**Table of Debye temperature, lattice parameter a, elastic constant C44 and elastic constant C12 for a set of crystals of space group Im-3m that contain nickel**

For 12 crystals of space group Im-3m that contain nickel, the Debye temperature, lattice parameter a, elastic constant C44 and elastic constant C12 have been calculated with PET-OMat-S, using UPET 0.3.1. The results are collected in the table below.

| crystal | elastic Debye temperature (K) | a (Å) | C44 (GPa) | C12 (GPa) |
|---|---|---|---|---|
| Zn4Ni | 309 | 5.54 | 44.9 | 51 |
| NiAu4 | 172 | 5.79 | 50.1 | 104 |
| Ti4Ni7Ge6 | 390 | 7.72 | 57.9 | 115 |
| InNi4Ge3 | 176 | 6.04 | 15.1 | 116 |
| Zr4Ni7Ge6 | 374 | 7.94 | 65.7 | 118 |
| Hf4Co3Ni | 255 | 6.31 | 49.6 | 120 |
| GaNi4Ge3 | 169 | 5.90 | 11.9 | 123 |
| Hf4Ni7Ge6 | 312 | 7.90 | 55.9 | 125 |
| Al3Ni4Sn | 410 | 5.92 | 92.4 | 130 |
| Al3InNi4 | 422 | 5.92 | 103.0 | 130 |
| TiAl3Ni4 | 460 | 5.84 | 92.3 | 133 |
| Ti4Co3Ni | 341 | 5.97 | 57.2 | 137 |

The lattice parameter a ranges from 5.54 Å for Zn4Ni to 7.94 Å for Zr4Ni7Ge6. The values of lattice parameter a and elastic constant C44 do not appear to be related in any systematic way here. The 5 crystals that contain germanium have a mean lattice parameter a of 7.10 Å, compared with 5.90 Å for the others. For GaNi4Ge3 and Ti4Co3Ni, the lattice parameters a agree closely, at 5.90 Å and 5.97 Å, whereas the elastic constants C44, 11.9 GPa and 57.2 GPa, are clearly distinct.